# Crystals of space group R3m and their calculated bulk modulus and minimum optical phonon frequency

The table gives the bulk modulus and minimum optical phonon frequency calculated for 13 crystals of space group R3m. The calculations were performed with SevenNet 0.13.0 at the SevenNet-l3i5 level.

\begin{tabular}{lrr}
\hline
crystal & bulk modulus (GPa) & min. optical phonon at Γ (cm⁻¹) \\
\hline
In5Sb4As & 39.1 & 21.4 \\
GaIn4As4P & 51.2 & 33.2 \\
InAg2AuPd & 94.4 & 40.5 \\
Li3SbTe3S & 11.3 & 44.7 \\
AlGa2In2P5 & 61.2 & 45.1 \\
ZnAl2Ga2Pt & 86.4 & 46.5 \\
Co2Ni2Pt & 159.6 & 56.6 \\
GaInAsN & 72.6 & 66.5 \\
KGdSeO & 44.1 & 81.4 \\
Y2Sc2InN5 & 180.8 & 83.2 \\
TaNbW5Mo & 271.4 & 89.0 \\
HfNbSiC & 170.5 & 129.2 \\
HfTiSiC & 168.9 & 157.9 \\
\hline
\end{tabular}

The minimum optical phonon frequency ranges from 21.4 cm⁻¹ for In5Sb4As to 157.9 cm⁻¹ for HfTiSiC. On the whole, crystals with a higher bulk modulus are found to have a higher minimum optical phonon frequency. A deviation is observed for InAg2AuPd compared with KGdSeO. Its bulk modulus is higher (94.4 GPa against 44.1 GPa), but its minimum optical phonon frequency (40.5 cm⁻¹) is lower than that of KGdSeO (81.4 cm⁻¹). The 6 crystals that contain indium have a mean minimum optical phonon frequency of 48.3 cm⁻¹, compared with 86.5 cm⁻¹ for the others.